Below are the substitution energy, change in volume per atom and distance to the site's neighbours of 14 point defects in crystals that contain aluminium. All values were calculated with PET-OMAD-S using UPET 0.3.1.

| crystal | crystal structure | defect | substitution energy (eV) | change in volume (%) | mean distance to neighbours (Å) |
|---|---|---|---|---|---|
| Mg16ScAl12 | I-43m | In-doped, cell of 29 atoms | 0.0 | 0.6 | 3.2571 |
| AlGaIn4P6 | Pm | As-doped, cell of 24 atoms | 0.1 | 0.9 | 2.5434 |
| NbAl5 | R-3c | Zn-doped, cell of 36 atoms | 0.3 | -0.2 | 2.8115 |
| Al2GaIn2Sb5 | Imm2 | Cd-doped, cell of 30 atoms | 0.4 | -0.2 | 2.7671 |
| AlMoGe | P3_212 | Ga-doped, cell of 27 atoms | 0.4 | 0.2 | 2.7069 |
| Al | fcc | Cd-doped, cell of 27 atoms | 0.5 | 1.4 | 2.8860 |
| Al2Pt | antifluorite | Zn-doped, cell of 24 atoms | 0.8 | 0.0 | 2.5842 |
| AlGa3Sb2P2 | Cm | Sn-doped, cell of 32 atoms | 0.9 | 0.0 | 2.5893 |
| Al4CuPt | R-3m | Cd-doped, cell of 24 atoms | 1.2 | 1.8 | 2.6292 |
| ZnAl4Pd | I222 | In-doped, −1.2% biaxial strain in the (100) plane, cell of 24 atoms | 1.2 | 1.9 | 2.7351 |
| AlNi | CsCl type | Sn-doped, cell of 32 atoms | 1.4 | 1.9 | 2.5638 |
| AlGa5As6 | P3m1 | Pb-doped, cell of 36 atoms | 1.5 | 2.0 | 2.7060 |
| AlIn2As3 | Imm2 | Pb-doped, cell of 30 atoms | 1.5 | 2.4 | 2.7382 |
| AlGa5N6 | P3m1 | P-doped, cell of 48 atoms | 2.6 | 2.7 | 2.1784 |

Where the substitution energy is higher, the change in volume per atom is usually larger too. Compare Cd-doped Al2GaIn2Sb5 with In-doped Mg16ScAl12. The substitution energy is higher for Cd-doped Al2GaIn2Sb5 (0.4 eV against 0.0 eV), but the change in volume per atom of Cd-doped Al2GaIn2Sb5 is smaller (-0.2 % against 0.6 %).